Calculated maximum gap near the Fermi level and distance to the site's neighbours for point defects in crystals that contain selenium

Below you'll find maximum gap near the Fermi level and distance to the site's neighbours for 17 point defects in crystals that contain selenium. These are calculated values (GFN1-xTB, run in tblite).

| crystal | crystal structure | defect | max. gap near the Fermi level (eV) | mean distance to neighbours (Å) |
|---|---|---|---|---|
| W2Se3S | – | 16.7% As, sheet | 1.94 | 2.5142 |
| WSeS | – | 25% As, sheet | 1.83 | 2.5058 |
| WMoSe4 | – | Ta-doped, sheet, cell of 36 atoms | 1.65 | 2.5531 |
| W3Se5S | – | Sb-doped, sheet, cell of 36 atoms | 1.53 | 2.7189 |
| WSe2 | – | 25% Nb, sheet | 1.51 | 2.5330 |
| WMoSe2S2 | P3m1 | P-doped, cell of 48 atoms | 1.08 | 2.4984 |
| Pt3Se4S2 | – | Te-doped, sheet, cell of 27 atoms | 1.01 | 2.6509 |
| PtSe2 | – | Hf-doped, sheet, cell of 36 atoms | 0.93 | 2.6400 |
| WMoSeS3 | Pm | P-doped, cell of 24 atoms | 0.83 | 2.5039 |
| PtSeS | – | P-doped, sheet, cell of 36 atoms | 0.71 | 2.3518 |
| MoSe2 | P6_3/mmc | I-doped, cell of 24 atoms | 0.63 | 3.0602 |
| Mo4SeS7 | Pm | 14.3% As | 0.55 | 2.6263 |
| W2SeS3 | P-3m1 | 4.17% As | 0.51 | 2.5201 |
| Mo4Se3S5 | P3m1 | Ta-doped, cell of 36 atoms | 0.49 | 2.4505 |
| TiSeS | – | Sb-doped, sheet, cell of 36 atoms | 0.48 | 2.8255 |
| MoSeS | P-3m1 | 12.5% N, −3% biaxial strain in the (0001) plane | 0.43 | 1.9632 |
| ZrSe2 | Pca2_1 | S-doped, cell of 24 atoms | 0.41 | 2.7235 |

There's no clear trend linking the distance to the site's neighbours to the maximum gap near the Fermi level among these crystals. Of all the crystals listed, W2Se3S with 16.7% As has the largest maximum gap near the Fermi level and S-doped ZrSe2 the smallest maximum gap near the Fermi level: 1.94 eV and 0.41 eV, respectively.